This data set lists the Debye temperature, Young's modulus and band gap of 15 crystals that contain potassium, all calculated with PBE in CP2K 2026.2.

| crystal | elastic Debye temperature (K) | Young's modulus (GPa) | band gap (eV) |
|---|---|---|---|
| K2ReI6 (Fm-3m) | 93.50 | 11 | 0.9 |
| K2ReCl6 (Fm-3m) | 159.34 | 17 | 1.1 |
| K2InAgCl6 (Fm-3m) | 174.95 | 21 | 0.9 |
| CsKGaAgF6 (F-43m) | 173.67 | 22 | 2.5 |
| K2AlAgCl6 (Fm-3m) | 211.59 | 26 | 2.2 |
| K2LaAlTe4 (C2/m) | 185.07 | 37 | 0.3 |
| K2LaScTe4 (C2/m) | 193.25 | 41 | 1.1 |
| KLuF4 (R-3m) | 307.32 | 70 | 6.5 |
| KYS2 (R-3m) | 340.73 | 71 | 2.4 |
| KAsS2 (R-3m) | 352.34 | 72 | 1.0 |
| RbKCu2F6 (Fm-3m) | 373.96 | 83 | 0.0 |
| K2MgZnF6 (Fm-3m) | 454.37 | 93 | 5.4 |
| K2NbBiO6 (Fm-3m) | 533.16 | 199 | 0.0 |
| K2NbSbO6 (Fm-3m) | 657.81 | 263 | 1.4 |
| KNaTa2O6 (P4/mmm) | 591.20 | 296 | 2.2 |

Across the table, crystals with a higher Debye temperature tend to have a higher Young's modulus as well, although the trend is not strict. One departure from this trend is K2InAgCl6: its Debye temperature of 174.95 K is higher than that of CsKGaAgF6 (173.67 K), yet its Young's modulus, 21 GPa, is lower than the 22 GPa of CsKGaAgF6. Taken together, the 3 crystals in the table that contain oxygen reach a mean Debye temperature of 594.06 K, while the others average 251.67 K. The Debye temperature ranges from 93.50 K for K2ReI6 up to 657.81 K for K2NbSbO6.